The table lists the band gaps of 8 crystals of four elements, calculated with LDA in VASP 6.6.1. The crystal structures come from a prior relaxation with PBEsol. The mean atomic mass in the table follows from the formula and is not a calculated result.

| crystal | structure | band gap (eV) | mean atomic mass (u) |
|---|---|---|---|
| Bi4PIO4 | C2/m | 0.2 | 106 |
| Cs2Pb2Br3Cl3 | Fmmm | 1.4 | 103 |
| SiGePbC | R3m | 0.0 | 80 |
| ZrTi2Pb3O9 | Pmm2 | 2.0 | 64 |
| La2TaNbO8 | C2 | 3.7 | 57 |
| Ni3PdSi3Ge | Pm | 0.0 | 55 |
| Sr2NiWO6 | Fm-3m | 0.5 | 51 |
| YSc2In2N5 | Cm | 1.4 | 48 |

We find no clear link between the mean atomic mass and the band gap in this set.